### Calculated band gaps for crystals that contain selenium

The table lists the band gaps of 11 crystals that contain selenium, calculated with PBE0@PBE in GPAW. Structures come from an earlier relaxation with r2SCAN+D3(BJ). Unlike the other columns, the mean atomic mass comes from the formula alone.

| crystal | band gap (eV) | mean atomic mass (u) |
|---|---|---|
| Al4Se3S (P3m1) | 2.563 | 47.11 |
| Ga2In6Te3Se5 (Pm) | 1.407 | 100.38 |
| Ga4Te3Se (P3m1) | 1.443 | 92.58 |
| AlGa2In5Te3Se5 (Pm) | 1.661 | 94.89 |
| Al8Te3Se3S2 (Pm) | 2.242 | 56.23 |
| Ga8Te3Se3S2 (Pm) | 2.038 | 77.60 |
| Hf2Se3S (Pm) | 1.956 | 104.33 |
| HfSn2SeS5 (P3m1) | 2.272 | 72.80 |
| HfSnSe2S2 (P3m1) | 2.011 | 86.54 |
| AlSe (P-6m2) | 2.553 | 52.98 |
| Hf4SeS7 (P3m1) | 2.069 | 84.78 |

- On the whole, the band gap falls as the mean atomic mass rises.
- Hf2Se3S and Ga4Te3Se run against this: Hf2Se3S has the higher mean atomic mass (104.33 u against 92.58 u), yet its band gap is larger, 1.956 eV against 1.443 eV.
- The mean band gap is 1.637 eV over the 4 crystals that contain gallium and 2.238 eV over the remainder.

Calculations of this kind do not show whether all of these crystals can be made, and some exist only on paper.